**Crystals that contain molybdenum: volume per atom, density and Fermi velocity**

The table holds calculated volume per atom, density and Fermi velocity. It covers 9 crystals that contain molybdenum. The method is PBE, and the program is SIESTA 5.4.2. Mean atomic masses were not calculated by the method. They are taken from the formula.

| crystal | volume per atom (Å³) | density (g/cm³) | mean Fermi velocity (×10⁵ m/s) | mean atomic mass (u) |
|---|---|---|---|---|
| Ru3Mo (P-6m2) | 14.3 | 11.569 | 4.5 | 100 |
| TaNbMo2 (Heusler) | 16.9 | 11.461 | 7.3 | 116 |
| TiMoN2 (R-3m) | 9.9 | 7.202 | 5.3 | 43 |
| Ta2Mo (I4/mmm) | 17.3 | 14.632 | 4.9 | 153 |
| Cu2RuMo (P4/mmm) | 13.5 | 9.983 | 3.4 | 81 |
| NiPtMo2 (P2/m) | 14.6 | 12.691 | 4.3 | 111 |
| TiMo (CsCl type) | 16.0 | 7.485 | 4.0 | 72 |
| CoNiIrMo (Pmmm) | 12.8 | 13.168 | 2.3 | 101 |
| HfMoC (P3m1) | 14.2 | 11.146 | 2.1 | 95 |

The density ranges from 7.202 g/cm³ for TiMoN2 to 14.632 g/cm³ for Ta2Mo. Crystals with a higher mean atomic mass mostly have a higher density as well. Compare TaNbMo2 with CoNiIrMo. The mean atomic mass of TaNbMo2, 116 u, is higher than the 101 u of CoNiIrMo. The density of TaNbMo2, 11.461 g/cm³, is lower than the 13.168 g/cm³ of CoNiIrMo. This goes against the tendency. TaNbMo2 is less dense than CoNiIrMo despite heavier atoms. The reason is volume. Each atom of TaNbMo2 occupies 16.9 Å³, and each atom of CoNiIrMo occupies 12.8 Å³.